Calculated density, volume per atom, formation energy and minimum optical phonon frequency of crystals of space group P3m1

The table holds calculated density, volume per atom, formation energy and minimum optical phonon frequency for 7 crystals of space group P3m1. The method was SevenNet-l3i5, and the program was SevenNet.

| crystal | density (g/cm³) | volume per atom (Å³) | formation energy (eV/atom) | min. optical phonon at Γ (cm⁻¹) |
|---|---|---|---|---|
| NbVC | 6.8 | 12.759 | −0.410 | 194.18 |
| AlGa3Sb3N | 5.1 | 25.135 | 0.084 | −160.51 |
| Si5C7 | 3.2 | 9.618 | 0.443 | −40.96 |
| Zn2CdHg3S6 | 5.8 | 24.591 | −0.413 | 20.17 |
| TiNbN2 | 5.4 | 12.876 | −1.096 | 120.40 |
| AlGa4InN6 | 5.7 | 12.225 | −0.525 | 63.59 |
| TiTaC | 9.7 | 13.701 | −0.668 | 182.57 |

The minimum optical phonon frequency and the density mostly rise together. A crystal with a higher minimum optical phonon frequency usually has a higher density. Not every pair follows the trend. Take TiNbN2 and Zn2CdHg3S6, with a minimum optical phonon frequency of 120.40 cm⁻¹ and 20.17 cm⁻¹. The density values are 5.4 g/cm³ and 5.8 g/cm³. So the density of TiNbN2 is lower, against the trend. NbVC has the highest minimum optical phonon frequency in the table, 194.18 cm⁻¹. The lowest minimum optical phonon frequency belongs to AlGa3Sb3N, with −160.51 cm⁻¹. Some entries in the table carry a minus sign. These are imaginary frequencies, written as negative numbers. We conclude that the structure is not stable in this form.